Below are 18 crystals of two elements with their Fermi velocity and density of states near the Fermi level. The values come from calculations with revTPSS, run in VASP 6.6.1. The geometries used here were relaxed with another method, r2SCAN.

| crystal | mean Fermi velocity (×10⁵ m/s) | DOS within 0.2 eV of the Fermi level (states/eV per atom) |
|---|---|---|
| CsSb (zinc blende) | 0.616 | 5.41 |
| CuIr (CsCl type) | 3.094 | 1.78 |
| CaSi (Cmcm) | 3.461 | 0.44 |
| TiCu (P4/nmm) | 3.816 | 0.62 |
| PdRu (P4/mmm) | 3.859 | 1.51 |
| TiMo (R-3m) | 4.130 | 1.24 |
| LaAu (Cmcm) | 4.183 | 0.76 |
| CdTe (rock salt) | 5.323 | 0.39 |
| TaAl (Cmmm) | 5.697 | 0.36 |
| MoB (Cmcm) | 5.860 | 0.45 |
| MoN (WC type) | 6.309 | 0.55 |
| AlW (Cmmm) | 7.009 | 0.44 |
| Mg2Ni (antifluorite) | 7.623 | 0.39 |
| InP (WC type) | 8.571 | 0.47 |
| InCu (Imma) | 10.439 | 0.29 |
| Al3Cu (P4/mmm) | 11.034 | 0.30 |
| SiSn (I-4m2) | 12.318 | 0.41 |
| SiGe (I-4m2) | 13.137 | 0.36 |

The largest value of the density of states near the Fermi level is 5.41 states/eV per atom, for CsSb. The smallest is 0.29 states/eV per atom, for InCu. Crystals with a higher Fermi velocity mostly have a lower density of states near the Fermi level. The tendency does not hold for InP and CdTe. The Fermi velocity of InP is higher (8.571 ×10⁵ m/s, against 5.323 ×10⁵ m/s for CdTe). Its density of states near the Fermi level is higher (0.47 states/eV per atom, against 0.39 states/eV per atom).